## Bulk modulus and formation energy across a set of crystals that contain carbon

Using UPET 0.3.1 with PET-OMat-S, the bulk modulus and formation energy were calculated for 9 crystals that contain carbon. The table below shows what came out.

```
crystal              bulk modulus (GPa)  formation energy (eV/atom)
NbCr4MoC6 (P-6m2)                 332.6                     -0.0444
TaC (NiAs type)                   279.4                     -0.2963
Si2GeC (I2_12_12_1)               121.8                      0.2281
LuFe2B2C (I4/mmm)                 176.0                     -0.4087
NbCr2RuC2 (P4mm)                  246.7                      0.0905
ErNbC2 (R-3m)                     202.3                     -0.5043
Zr2Hf2CN3 (Cm)                    237.0                     -1.6397
HfTi5C3N3 (Pm)                    251.9                     -1.3555
ZrTa6C7 (R-3m)                    295.2                     -0.6947
```

The crystal with the highest formation energy is Si2GeC (0.2281 eV/atom), and the one with the lowest formation energy is Zr2Hf2CN3 (-1.6397 eV/atom). If we compare the bulk modulus with the formation energy, no clear pattern appears. Knowing one of them here does not tell us much about the other. The 3 crystals that contain niobium have a mean formation energy of -0.1527 eV/atom, while the rest have a mean of -0.6945 eV/atom.